Using SIESTA with LDA, the band gap and electron affinity were calculated for 14 films with (100) faces, and the results are collected in the table below. For the relaxation of the crystal structures, PBEsol was used, a different method from the one behind these values.

\begin{tabular}{lrrrr}
\hline
crystal & crystal structure & film & band gap (eV) & electron affinity (eV) \\
\hline
SiO2(100) & Pna2\_1 & 5.1 Å & 5.833 & 2.9 \\
AlNO4(100) & P2\_1 & 3.9 Å & 5.024 & 3.1 \\
LiTaO3(100) & Cmcm & 6.6 Å & 4.149 & 4.0 \\
MgCdF4(100) & Cmmm & 3.5 Å & 2.863 & 4.1 \\
Li3Al2GaO6(100) & C2/m & 8.7 Å & 2.396 & 3.0 \\
LiGaS2(100) & Pmn2\_1 & 9.5 Å & 2.366 & 3.8 \\
Sr2ScVO6(100) & I4/m & 5.5 Å & 2.037 & 3.6 \\
GeO2(100) & rutile & 17.7 Å & 1.593 & 6.8 \\
Si5Sn(100) & I-4m2 & 4.0 Å, H-capped & 1.445 & 3.4 \\
Al5As4P(100) & I-4m2 & 8.0 Å & 1.096 & 4.4 \\
GeSn2C(100) & Pmn2\_1 & 3.9 Å & 0.765 & 4.0 \\
CdCu2SiTe4(100) & I-42m & 12.2 Å & 0.498 & 4.8 \\
AlGaInAs3(100) & Imm2 & 6.2 Å & 0.156 & 4.9 \\
Al2InSbAs2(100) & Imm2 & 6.3 Å & 0.148 & 4.9 \\
\hline
\end{tabular}

In most cases, a crystal with a larger electron affinity has a smaller band gap. An exception is MgCdF4(100): its electron affinity is larger than that of Si5Sn(100) (4.1 eV against 3.4 eV), yet its band gap is larger (2.863 eV against 1.445 eV). Likewise, GeO2(100) does not follow the pattern when it is compared with GeSn2C(100). With 6.8 eV for GeO2(100) and 4.0 eV for GeSn2C(100), GeO2(100) has the larger electron affinity, but its band gap is larger (1.593 eV against 0.765 eV).